The data cover 6 crystals of space group Pnma. For each one the table gives the density and band gap. We calculated them with HSE06, using the unnamed plane-wave code.

```
crystal,density (g/cm³),band gap (eV)
MoO3,4.6,1.0
TiSi,4.3,0.0
PbF2,8.2,5.7
GaHO2,5.2,5.4
TeO3,6.2,2.9
SrSnO3,6.4,3.6
```

Among these crystals, the band gap of PbF2 is largest, at 5.7 eV. The band gap of TiSi is smallest, at 0.0 eV. The table shows a trend. Where the band gap is larger, the density is mostly higher. The trend does not hold for GaHO2 and TeO3. Band gap: 5.4 eV for GaHO2, 2.9 eV for TeO3. Density: 5.2 g/cm³ for GaHO2, 6.2 g/cm³ for TeO3. So GaHO2 has the larger band gap, but its density is lower.